### Results for crystals of four elements: net spin moment per atom, band gap on the k-point mesh and formation energy

For 7 crystals of four elements, the net spin moment per atom, band gap on the k-point mesh and formation energy were computed at the PBE+U level in VASP 6.6.1 and are listed here. A gap below 0.1 eV counts as zero. The mean atomic mass in the table was taken from the formula, not calculated.

\begin{tabular}{lrrrr}
\hline
crystal & net moment per atom (μB) & gap on the k-point mesh (eV) & formation energy (eV/atom) & mean atomic mass (u) \\
\hline
EuFe6Ge2Sn4 (P6/mmm) & 0.4 & 0.00 & -0.109 & 85 \\
Na3Gd3GaAs4 (P6\_3mc) & 2.1 & 0.00 & -0.731 & 83 \\
BaMn3SnO9 (P-6c2) & 0.6 & 0.34 & -1.899 & 40 \\
BaNi2B2O7 (Cmcm) & 0.0 & 1.84 & -2.122 & 32 \\
RbVInO4 (Imm2) & 0.0 & 0.84 & -2.123 & 45 \\
Ba3TiMn2O9 (Cmm2) & 0.4 & 0.00 & -2.772 & 48 \\
Ba2InFeF9 (P2\_1) & 0.3 & 2.57 & -3.423 & 47 \\
\hline
\end{tabular}

As a tendency, a larger band gap on the k-point mesh went with a smaller net spin moment per atom in this table. Comparing BaMn3SnO9 with EuFe6Ge2Sn4 gave an exception. BaMn3SnO9 had a larger band gap on the k-point mesh, 0.34 eV against 0.00 eV, and still a net spin moment per atom that was larger, 0.6 μB against 0.4 μB. We split the table into the 4 crystals that contain oxygen and the rest. Their mean net spin moments per atom were 0.2 μB and 0.9 μB.